Listed below are change in volume per atom, density of states near the Fermi level, substitution energy and distance to the site's neighbours of 9 hafnium-doped crystals. Every value was calculated with PBEsol using the unnamed plane-wave code.

| crystal | crystal structure | defect | change in volume (%) | DOS within 0.4 eV of the Fermi level (states/eV per atom) | substitution energy (eV) | mean distance to neighbours (Å) |
|---|---|---|---|---|---|---|
| Ti2O3 | R-3c | Hf-doped, cell of 40 atoms | 1.5 | 0.585 | 0.089 | 2.086 |
| NiSi2 | fluorite | Hf-doped, cell of 24 atoms | 5.3 | 0.376 | 2.808 | 2.603 |
| TiCo2 | cubic Laves | Hf-doped, cell of 24 atoms | 1.3 | 1.377 | -0.169 | 2.794 |
| TiAl3 | Cu3Au type | Hf-doped, cell of 32 atoms | 1.1 | 0.542 | 0.049 | 2.833 |
| ThAu | Cmcm | Hf-doped, cell of 24 atoms | -1.9 | 0.978 | 0.582 | 2.929 |
| ScCuSi | P-62m | Hf-doped, cell of 27 atoms | -0.3 | 0.255 | 0.250 | 2.966 |
| Ti3Au | Pm-3n | Hf-doped, cell of 32 atoms | 1.0 | 1.080 | 0.238 | 2.969 |
| YRu2Si2 | I4/mmm | Hf-doped, cell of 25 atoms | -1.5 | 0.469 | 0.918 | 3.169 |
| Ba5Ga5Sn | P-6m2 | Hf-doped, cell of 33 atoms | -3.5 | 0.455 | 1.806 | 3.315 |

Hf-doped NiSi2 shows the largest change in volume per atom here (5.3 %), Hf-doped Ba5Ga5Sn the smallest (-3.5 %). A tendency is clear: where the distance to the site's neighbours is larger, the change in volume per atom is mostly smaller. Against the trend, the change in volume per atom of Hf-doped Ti3Au (1.0 %) is larger than that of Hf-doped ThAu (-1.9 %), even though the distance to the site's neighbours of Hf-doped Ti3Au is larger, 2.969 Å against 2.929 Å.

All defects here are neutral. Their energies refer to atoms exchanged with the pure elements.